The table lists formation energy, elastic constant C33 and elastic constant C13 for 9 crystals that contain cadmium, calculated with PET-MAD-S 1.6+D3(BJ) in UPET 0.3.1.

| crystal | formation energy (eV/atom) | C33 (GPa) | C13 (GPa) |
|---|---|---|---|
| CdAg2SnTe4 (I-42m) | -0.2419 | 50.76 | 39.90 |
| CdHg4S5 (R3m) | -0.3847 | 82.24 | 45.36 |
| Cd3Hg2Se2S3 (R3m) | -0.5835 | 82.33 | 42.46 |
| BeCdSeS (P3m1) | -0.7665 | 163.96 | 43.66 |
| Cd7Se2S5 (R3m) | -0.8159 | 88.58 | 43.51 |
| AlCd2AgS4 (I-42m) | -0.9159 | 72.81 | 58.36 |
| Zn3CdS4 (P3m1) | -0.9832 | 139.56 | 47.66 |
| Mg3CdSeS3 (P3m1) | -1.4463 | 92.51 | 40.04 |
| BaCdCl2F2 (R-3m) | -2.4495 | 53.36 | 32.19 |

Of the crystals listed, CdAg2SnTe4 has the highest formation energy (-0.2419 eV/atom) and BaCdCl2F2 the lowest formation energy (-2.4495 eV/atom). No clear link between the formation energy and the elastic constant C33 appears here.